Mean nearest-neighbour distance and surface energy in films with (0001) faces

Calculated with SevenNet-l3i5 in SevenNet 0.13.0: mean nearest-neighbour distance and surface energy of 10 films with (0001) faces.

| crystal | crystal structure | film | mean nearest-neighbour distance (Å) | surface energy (J/m²) |
|---|---|---|---|---|
| V2Mn(0001) | CdI2 type | 13.0 Å | 2.49 | 3.0 |
| TaCo3(0001) | R-3m | 10.3 Å | 2.49 | 2.0 |
| GaRu3(0001) | P6_3/mmc | 6.5 Å | 2.66 | 2.0 |
| MnFe2(0001) | CdI2 type | 7.3 Å | 2.25 | 2.0 |
| Al2Ni9Ge(0001) | P-3m1 | 18.3 Å | 2.49 | 1.9 |
| Al4CoIr2(0001) | R-3m | 13.3 Å | 2.50 | 1.1 |
| Ti3Se4(0001) | P6_3/m | 5.3 Å | 2.48 | 0.7 |
| Li2MnO2(0001) | P-3m1 | 5.2 Å | 2.04 | 0.5 |
| TiZnO3(0001) | R-3 | 9.4 Å | 1.91 | 0.5 |
| InAu3O2(0001) | R-3m | 6.8 Å | 2.08 | 0.1 |

The table shows a tendency: a higher surface energy goes mostly with a larger mean nearest-neighbour distance. The tendency does not always hold. For MnFe2(0001), the surface energy is higher than for Al4CoIr2(0001) (2.0 J/m² against 1.1 J/m²), and still its mean nearest-neighbour distance is smaller (2.25 Å against 2.50 Å). Also against the tendency: V2Mn(0001) has a higher surface energy than GaRu3(0001) (3.0 J/m² and 2.0 J/m²), while its mean nearest-neighbour distance is smaller (2.49 Å and 2.66 Å). Of all entries, GaRu3(0001) shows the largest mean nearest-neighbour distance (2.66 Å) and TiZnO3(0001) the smallest (1.91 Å).